All values in the following table come from MACE-MPA-0 calculations in MACE and give the formation energy, density and mean nearest-neighbour distance of 18 crystals of space group I4mm.

```json
[
  {"crystal": "Cu2AgAuSn2", "formation energy (eV/atom)": -0.0207, "density (g/cm³)": 9.8, "mean nearest-neighbour distance (Å)": 2.7306},
  {"crystal": "MnFePt", "formation energy (eV/atom)": -0.1051, "density (g/cm³)": 12.3, "mean nearest-neighbour distance (Å)": 2.6370},
  {"crystal": "La3PrCl4O4", "formation energy (eV/atom)": -3.2970, "density (g/cm³)": 5.4, "mean nearest-neighbour distance (Å)": 2.6330},
  {"crystal": "BaNi2SiPb", "formation energy (eV/atom)": -0.3014, "density (g/cm³)": 7.2, "mean nearest-neighbour distance (Å)": 2.5838},
  {"crystal": "CrAlMo", "formation energy (eV/atom)": -0.1079, "density (g/cm³)": 6.8, "mean nearest-neighbour distance (Å)": 2.5693},
  {"crystal": "Al6Ni2PtRh2Ir", "formation energy (eV/atom)": -0.8883, "density (g/cm³)": 9.1, "mean nearest-neighbour distance (Å)": 2.5458},
  {"crystal": "GdAl3Cu", "formation energy (eV/atom)": -0.4600, "density (g/cm³)": 5.4, "mean nearest-neighbour distance (Å)": 2.5417},
  {"crystal": "Rb6PbO5", "formation energy (eV/atom)": -1.1694, "density (g/cm³)": 4.9, "mean nearest-neighbour distance (Å)": 2.5358},
  {"crystal": "LaNiPtSi2", "formation energy (eV/atom)": -0.8754, "density (g/cm³)": 8.4, "mean nearest-neighbour distance (Å)": 2.5258},
  {"crystal": "Pt4SiGe3", "formation energy (eV/atom)": -0.4240, "density (g/cm³)": 13.5, "mean nearest-neighbour distance (Å)": 2.4854},
  {"crystal": "YSc3InN5", "formation energy (eV/atom)": -1.4053, "density (g/cm³)": 5.4, "mean nearest-neighbour distance (Å)": 2.2507},
  {"crystal": "CaLaInO4", "formation energy (eV/atom)": -2.6248, "density (g/cm³)": 5.6, "mean nearest-neighbour distance (Å)": 2.1367},
  {"crystal": "ZrHfCrN3", "formation energy (eV/atom)": -1.3153, "density (g/cm³)": 9.1, "mean nearest-neighbour distance (Å)": 2.1227},
  {"crystal": "BaHfCuO4", "formation energy (eV/atom)": -2.4194, "density (g/cm³)": 7.6, "mean nearest-neighbour distance (Å)": 2.1036},
  {"crystal": "Zr2V3C2N3", "formation energy (eV/atom)": -0.9250, "density (g/cm³)": 6.3, "mean nearest-neighbour distance (Å)": 2.0583},
  {"crystal": "BaTi2PbO6", "formation energy (eV/atom)": -2.8540, "density (g/cm³)": 6.3, "mean nearest-neighbour distance (Å)": 2.0306},
  {"crystal": "SrZnRuO4", "formation energy (eV/atom)": -1.5079, "density (g/cm³)": 5.7, "mean nearest-neighbour distance (Å)": 1.9932},
  {"crystal": "TaNbO5", "formation energy (eV/atom)": -2.7602, "density (g/cm³)": 4.3, "mean nearest-neighbour distance (Å)": 1.9226}
]
```

As a rule of thumb for this table, a higher formation energy goes along with a larger mean nearest-neighbour distance, though not in every case. Zr2V3C2N3 and La3PrCl4O4 break the pattern: Zr2V3C2N3 has the higher formation energy of the two (−0.9250 eV/atom versus −3.2970 eV/atom), and still its mean nearest-neighbour distance (2.0583 Å) is smaller than that of La3PrCl4O4 (2.6330 Å). Of all the crystals in the table, Cu2AgAuSn2 has the highest formation energy at −0.0207 eV/atom, while La3PrCl4O4 has the lowest at −3.2970 eV/atom.